Listed below are 8 crystals that contain copper with their density and elastic constant C11. All values were computed with PET-OMat-S+D3(BJ) using UPET 0.3.1.

| crystal | density (g/cm³) | C11 (GPa) |
|---|---|---|
| LuCuPI (P3m1) | 6.56 | 63 |
| Cu2GeCl6 (R-3) | 3.59 | 55 |
| Ga5CuS8 (P-42m) | 3.93 | 81 |
| Cu2S (antifluorite) | 6.46 | 153 |
| ScInCu2O4 (R-3m) | 5.47 | 187 |
| ScCd2CuS4 (I-42m) | 4.23 | 77 |
| TiCu2PbSe4 (I-4) | 5.90 | 66 |
| ZnCu2GeSe4 (I-4) | 5.58 | 89 |

No clear relation between density and elastic constant C11 is apparent in this table. With almost equal densities, 6.56 g/cm³ for LuCuPI and 6.46 g/cm³ for Cu2S, the two crystals still differ markedly in elastic constant C11: 63 GPa against 153 GPa. The highest elastic constant C11 in the table belongs to ScInCu2O4 (187 GPa), the lowest to Cu2GeCl6 (55 GPa).